Here we turn to 11 crystals that contain lead. Their minimum direct gaps, as listed in the table, come from calculations with r2SCAN+D3(BJ) performed in GPAW. For the structures themselves, a prior relaxation with PBE+D3(BJ) was used. Only the mean atomic mass is independent of the calculations. It is obtained from the formula of each crystal.

| crystal | structure | minimum direct gap (eV) | mean atomic mass (u) |
|---|---|---|---|
| SiPbN2 | P3m1 | 1.480 | 66 |
| CdPb3O4 | P4mm | 1.961 | 100 |
| SnPbAs2 | R3m | 0.539 | 119 |
| ZnPbTe2 | P6_3mc | 0.972 | 132 |
| Ca2SnPbF8 | P4mm | 3.735 | 47 |
| HgPbTe2 | R3m | 0.796 | 166 |
| HgPbS2 | R3m | 1.416 | 118 |
| CdPbTe2 | R3m | 0.972 | 144 |
| SnPbI6 | R3 | 0.898 | 136 |
| SnPbP2 | R3m | 1.001 | 97 |
| HgPbSe2 | R3m | 0.847 | 141 |

Broadly speaking, mean atomic mass and minimum direct gap move in opposite directions: the crystals whose mean atomic mass is higher mostly show a smaller minimum direct gap. Counter to this trend, the mean atomic mass of CdPbTe2 (144 u) is higher than that of SnPbAs2 (119 u), and yet the minimum direct gap of CdPbTe2 (0.972 eV) is larger than that of SnPbAs2 (0.539 eV). The series HgPbS2 1.416 eV, HgPbSe2 0.847 eV, HgPbTe2 0.796 eV descends one group of the periodic table, and the minimum direct gap decreases steadily along it. At the upper end of the minimum direct gap values stands Ca2SnPbF8 with 3.735 eV. The lower end is held by SnPbAs2, with 0.539 eV.